### Calculated formation energy, minimum direct gap and effective hole mass of crystals that contain germanium

The table lists formation energy, minimum direct gap and effective hole mass for 15 crystals that contain germanium, calculated with PBE in GPAW. Some of these crystals exist only on paper, and calculations of this kind do not show which can be made.

| crystal | structure | formation energy (eV/atom) | minimum direct gap (eV) | hole mass (mₑ) |
|---|---|---|---|---|
| GeSnN2 | P2_1/c | 0.1288 | 1.557 | 0.687 |
| MgZn2Ge3O6 | P3m1 | -1.2377 | 0.468 | 0.959 |
| Si14GeSn | Amm2 | 0.0407 | 0.630 | 0.200 |
| HfNiGe | half-Heusler | -0.7427 | 1.265 | 0.519 |
| ZrGeSn2O8 | I-4 | -1.9822 | 1.983 | 3.110 |
| Ge2O3 | P2_1/c | -1.3262 | 1.870 | 1.969 |
| Li4SiGeTe6 | Cm | -0.5230 | 1.051 | 0.407 |
| HfTi2Ge3O9 | P4/mmm | -1.9854 | 1.508 | 1.614 |
| ZnCdGe2O6 | R3 | -1.4659 | 1.778 | 2.807 |
| SiGeSn2O8 | Immm | -1.7655 | 1.210 | 1.424 |
| GePSe3 | P2_1/c | -0.1407 | 1.451 | 1.007 |
| Si2Ge3C5 | Cm | 0.2973 | 1.146 | 0.372 |
| ZrHfTiGeO8 | I-4 | -2.8819 | 3.449 | 2.157 |
| SiGeSn2O8 | Pm | -1.7625 | 1.221 | 1.590 |
| TiGeO4 | Pmmm | -2.2904 | 1.303 | 1.800 |

The largest effective hole mass belongs to ZrGeSn2O8 (3.110 mₑ), the smallest to Si14GeSn (0.200 mₑ). Broadly, a crystal with a higher formation energy has a smaller effective hole mass.

Compared with HfTi2Ge3O9, ZnCdGe2O6 has a higher formation energy (-1.4659 eV/atom, -1.9854 eV/atom) and still a larger effective hole mass (2.807 mₑ, 1.614 mₑ). Similar formation energy, different effective hole mass: ZrGeSn2O8 has -1.9822 eV/atom and 3.110 mₑ, HfTi2Ge3O9 has -1.9854 eV/atom and 1.614 mₑ.